This log entry collects the mean nearest-neighbour distance, longitudinal speed of sound and maximum zone-centre phonon frequency without LO shift of 10 crystals of space group Cm, calculated at the SevenNet-l3i5 level in SevenNet 0.13.0.

| crystal | mean nearest-neighbour distance (Å) | longitudinal speed of sound (km/s) | max. phonon at Γ, no LO shift (cm⁻¹) |
|---|---|---|---|
| TaNbAsP | 2.575 | 5.69 | 353.3 |
| Mg2Cd2SeS3 | 2.514 | 4.46 | 306.9 |
| Ga2In2SbP3 | 2.490 | 4.53 | 322.9 |
| Ga2InAsP2 | 2.432 | 4.85 | 330.2 |
| HfSi5Ge6 | 2.428 | 4.52 | 396.6 |
| TaNb2P2C | 2.350 | 6.52 | 510.7 |
| CrMoN2 | 2.061 | 7.81 | 699.2 |
| Zn4CdGeO6 | 1.995 | 4.87 | 541.6 |
| AlB5P6 | 1.986 | 9.80 | 748.1 |
| Al3BiO6 | 1.873 | 5.15 | 753.2 |

The highest longitudinal speed of sound in the table belongs to AlB5P6 (9.80 km/s), the lowest longitudinal speed of sound to Mg2Cd2SeS3 (4.46 km/s). Crystals with a higher maximum zone-centre phonon frequency without LO shift tend to have a higher longitudinal speed of sound as well, though not in every case. An exception is HfSi5Ge6 against Ga2InAsP2. Its maximum zone-centre phonon frequency without LO shift is higher (396.6 cm⁻¹ against 330.2 cm⁻¹), yet its longitudinal speed of sound is lower (4.52 km/s against 4.85 km/s). AlB5P6 and Al3BiO6 have nearly the same maximum zone-centre phonon frequency without LO shift (748.1 cm⁻¹ and 753.2 cm⁻¹), but their longitudinal speed of sound differs clearly: 9.80 km/s against 5.15 km/s.